For this report I calculated the density and effective electron mass of 8 crystals of space group C2, using PBE in GPAW 26.7.0, and the results are gathered in the table below.

```
crystal,density (g/cm³),electron mass (mₑ)
Zn2Ge2AsP3,4.3,0.071
Ge3Sn3N8,6.1,0.110
Si3Ge2SnN8,4.8,0.289
Li2Al2TeSe3,3.5,0.295
ZnCdHg4Te6,7.4,0.345
Si3Ge3N8,4.6,0.347
Sb2AsPO10,4.5,0.526
GaInTeSe,5.4,0.560
```

I could not find a clear connection between the effective electron mass and the density in these results. With nearly equal effective electron mass, 0.345 mₑ for ZnCdHg4Te6 and 0.347 mₑ for Si3Ge3N8, the two crystals still have a clearly different density, 7.4 g/cm³ and 4.6 g/cm³. It is worth bearing in mind that volumes from PBE tend to be slightly larger than measured, which makes the densities slightly too low.